Crystals that contain oxygen: band gap and mean nearest-neighbour distance

This table covers 12 crystals that contain oxygen. For each crystal it gives the band gap and mean nearest-neighbour distance. The values come from calculations with LDA in SIESTA.

| crystal | band gap (eV) | mean nearest-neighbour distance (Å) |
|---|---|---|
| BiBrO (P4/nmm) | 1.948 | 2.607 |
| ZrHfO4 (R-3m) | 3.406 | 2.160 |
| ZrTiO4 (P2_1) | 2.555 | 1.981 |
| CoO (rock salt) | 0.000 | 2.041 |
| ZrZnSeO2 (P4/mmm) | 0.000 | 2.300 |
| Sr2LiReO6 (I4/m) | 1.865 | 2.018 |
| MgZn3O4 (P4/mmm) | 1.701 | 2.091 |
| Li3InO2 (Cmce) | 0.000 | 1.962 |
| Cd2SnO4 (Pbam) | 0.435 | 2.132 |
| TiSn3O6 (P4/mmm) | 1.264 | 2.108 |
| BaSrZrNbO6 (P4mm) | 0.000 | 2.186 |
| GeO2 (CdI2 type) | 2.827 | 1.922 |

In this table the mean nearest-neighbour distance and the band gap show no clear relation. The mean nearest-neighbour distance of ZrTiO4 is 1.981 Å, close to the 1.962 Å of Li3InO2. Yet the band gap of ZrTiO4 is 2.555 eV, while that of Li3InO2 is 0.000 eV.